### Results for crystals that contain sodium: band gap and formation energy

For 10 crystals that contain sodium, the table reports the band gap and formation energy as calculated with PBEsol in the unnamed code.

```
crystal,structure,band gap (eV),formation energy (eV/atom)
Ba2NaReO6,Fm-3m,2.022,-2.393
Na4WMoO8,F-43m,4.544,-2.129
Na3I2Br,P-6m2,3.111,-1.467
NaAgCl2,P4/mmm,1.154,-1.140
NaCrSe2,R-3m,0.745,-0.765
Na2LiCuTe2,P-6m2,0.720,-0.680
NaLiTe2,P6_3/mmc,0.000,-0.655
NaBi2,cubic Laves,0.000,-0.136
NaCdSi,P4/nmm,0.000,0.100
NaCu2,cubic Laves,0.000,0.157
```

Crystals with a larger band gap tend to have a lower formation energy, though not in every case. Against the trend, the formation energy of Na4WMoO8 is higher than that of Ba2NaReO6, −2.129 eV/atom against −2.393 eV/atom, although its band gap is larger, 4.544 eV against 2.022 eV.